The table below lists the mean nearest-neighbour distance and net spin moment per atom of 8 crystals that contain fluorine, all calculated with PBEsol in VASP 6.6.1.

| crystal | structure | mean nearest-neighbour distance (Å) | net moment per atom (μB) |
|---|---|---|---|
| Na2CrNiF7 | Imma | 1.9938 | 0.45 |
| KNa2CoF6 | Fm-3m | 2.1861 | 0.40 |
| CsRbMnF6 | F-43m | 2.1010 | 0.33 |
| TiF2 | fluorite | 2.2073 | 0.67 |
| K2MnF6 | Fm-3m | 2.0518 | 0.33 |
| KNa2CrF6 | Fm-3m | 2.1796 | 0.30 |
| NiHgF3 | cubic perovskite | 2.1654 | 0.41 |
| VTeF2 | P4/mmm | 2.0873 | 0.29 |

Of all the crystals here, Na2CrNiF7 has the smallest mean nearest-neighbour distance, 1.9938 Å, and TiF2 the largest, 2.2073 Å. There is no clear trend linking net spin moment per atom to mean nearest-neighbour distance among these crystals.